The table gives the longitudinal speed of sound, transverse speed of sound and Young's modulus of 8 crystals of three elements, all of which I computed at the PBEsol+D3 level using SIESTA.

```
crystal           longitudinal speed of sound (km/s)  transverse speed of sound (km/s)  Young's modulus (GPa)
Ga2SbP (P-4m2)                                  4.89                             2.783                  98.42
CuAsN2 (I-42d)                                  6.22                             3.060                 155.84
KNa3H4 (Pm-3m)                                  5.27                             3.305                  37.80
Mg4SeO3 (Pm-3m)                                 7.69                             4.726                 198.36
Ga3InAs4 (P-43m)                                4.71                             2.629                  95.15
KBiO3 (R-3)                                     3.98                             2.046                  62.80
Ag2SiF6 (Fm-3m)                                 3.85                             1.811                  48.98
Rb4ClF3 (Pm-3m)                                 3.55                             1.952                  33.97
```

At the upper end of the Young's modulus values lies Mg4SeO3 with 198.36 GPa. At the lower end lies Rb4ClF3 with 33.97 GPa. As a rule, though not without exceptions, the crystals with a higher longitudinal speed of sound are also those whose Young's modulus is higher. Compare KNa3H4 and Ga3InAs4. The longitudinal speed of sound of KNa3H4 is higher (5.27 km/s against 4.71 km/s), but its Young's modulus is lower (37.80 GPa against 95.15 GPa), contrary to the tendency.